### Table: formation energy and maximum atomic spin moment of crystals of space group I4_1/amd

Each row of the table is one of 9 crystals of space group I4_1/amd. The columns hold formation energy and maximum atomic spin moment, and these were computed in Quantum ESPRESSO 7.5 with PBEsol.

| crystal | formation energy (eV/atom) | max. spin moment of an atom (μB) |
|---|---|---|
| CaCr2O4 | −2.3038 | 2.27 |
| NaCr2O4 | −1.9109 | 1.97 |
| MgFe2O4 | −1.6712 | 3.57 |
| NaMo2O4 | −1.6649 | 0.86 |
| Cu2SiO4 | −1.4495 | 0.58 |
| Fe2SbO5 | −1.0700 | 3.50 |
| CdNi2O4 | −0.8870 | 0.72 |
| Fe2NO5 | −0.6098 | 3.38 |
| LiFeSe2 | −0.4950 | 2.46 |

We find no clear trend connecting formation energy and maximum atomic spin moment for these crystals.